The table below lists the distance to the site's neighbours and substitution energy of 9 point defects in crystals that contain magnesium, all calculated with r2SCAN in the unnamed code.

```
crystal,crystal structure,defect,mean distance to neighbours (Å),substitution energy (eV)
MgIn7,Fm-3m,"Ca-doped, cell of 32 atoms",3.361,-1.29
Mg3Sc2Ru,P4/mmm,"Ca-doped, cell of 54 atoms",3.264,0.25
LiMg7,P-6m2,"Cu-doped, +0.5% biaxial strain in the (0001) plane, cell of 24 atoms",3.063,0.39
KMgP,Cmme,"Ba-doped, −4.5% biaxial strain in the (110) plane, cell of 24 atoms",3.511,0.56
Mg2Sc6O,Fm-3m,"Li-doped, cell of 36 atoms",3.206,0.86
MgSe,rock salt,"Te-doped, cell of 54 atoms",2.850,1.25
Mg3BN3,P6_3/mmc,"P-doped, cell of 56 atoms",2.319,2.54
Mg4ZnHgSe2S4,Cm,"Bi-doped, cell of 24 atoms",2.753,3.72
MgTa2O6,P4_2/mnm,"Ru-doped, cell of 36 atoms",1.956,7.57
```

No other crystal in the table reaches the substitution energy of Ru-doped MgTa2O6, 7.57 eV, and none falls below that of Ca-doped MgIn7, −1.29 eV. Sorting the table by distance to the site's neighbours reveals a broad trend: crystals with a larger distance to the site's neighbours mostly have a lower substitution energy. The rule does not hold for every pair. Ba-doped KMgP has a larger distance to the site's neighbours than Ca-doped Mg3Sc2Ru (3.511 Å against 3.264 Å), yet a higher substitution energy (0.56 eV against 0.25 eV).